# Calculated formation energy and mean nearest-neighbour distance of crystals of space group Cmcm that contain nitrogen

Calculations with rVV10 in the unnamed code gave the formation energy and mean nearest-neighbour distance of 6 crystals of space group Cmcm that contain nitrogen, which are collected in this table. The mean atomic mass was obtained from the formula of each crystal, not from the calculations.

| crystal | mean atomic mass (u) | formation energy (eV/atom) | mean nearest-neighbour distance (Å) |
|---|---|---|---|
| CuC2N3 | 22 | 0.2412 | 1.300 |
| AuC2N3 | 44 | 0.3395 | 1.327 |
| AgC2N3 | 29 | 0.3203 | 1.341 |
| LiC2N3 | 12 | -0.1918 | 1.365 |
| B3PN2 | 15 | -0.6380 | 1.544 |
| B3P2N | 18 | -0.3360 | 1.599 |

The largest mean nearest-neighbour distance in the table, 1.599 Å, was found for B3P2N. The smallest, 1.300 Å, was found for CuC2N3. Crystals with a higher formation energy mostly had a smaller mean nearest-neighbour distance. One counterexample was AuC2N3, whose formation energy of 0.3395 eV/atom was higher than that of CuC2N3, at 0.2412 eV/atom. Its mean nearest-neighbour distance, 1.327 Å, was nevertheless larger than the 1.300 Å found for CuC2N3.